## Crystals of space group R-3: band gap and mean nearest-neighbour distance

The band gap and mean nearest-neighbour distance below are computed values. We got them with PBEsol in the unnamed code, for 10 crystals of space group R-3. The mean atomic mass isn't a calculated result. It follows straight from the formula.

| crystal | band gap (eV) | mean nearest-neighbour distance (Å) | mean atomic mass (u) |
|---|---|---|---|
| PdSnH6 | 0.0 | 1.7032 | 28.90 |
| Y2ZnNiO6 | 1.3 | 1.9525 | 39.79 |
| La2AlGaO6 | 4.3 | 2.0146 | 47.05 |
| ScInF6 | 6.0 | 2.0173 | 34.22 |
| TaRu6N7 | 0.0 | 2.0233 | 63.24 |
| NaSbO3 | 2.8 | 2.0602 | 38.55 |
| ZnPbO3 | 0.0 | 2.0625 | 64.12 |
| GaInS3 | 0.5 | 2.4383 | 56.14 |
| Hf3Au4 | 0.0 | 2.7632 | 189.05 |
| Y3Ag4 | 0.0 | 2.8967 | 99.74 |

For the mean nearest-neighbour distance, the two ends are Y3Ag4 at 2.8967 Å and PdSnH6 at 1.7032 Å. Now compare the mean nearest-neighbour distance with the mean atomic mass. A larger mean nearest-neighbour distance mostly comes with a higher mean atomic mass. But look at ScInF6 and Y2ZnNiO6. ScInF6 has the larger mean nearest-neighbour distance, 2.0173 Å against 1.9525 Å. Yet its mean atomic mass is lower: 34.22 u against 39.79 u. Another exception is NaSbO3 and La2AlGaO6. Of the two, NaSbO3 has the larger mean nearest-neighbour distance, 2.0602 Å to 2.0146 Å. Yet the mean atomic mass of NaSbO3 is lower, 38.55 u to 47.05 u.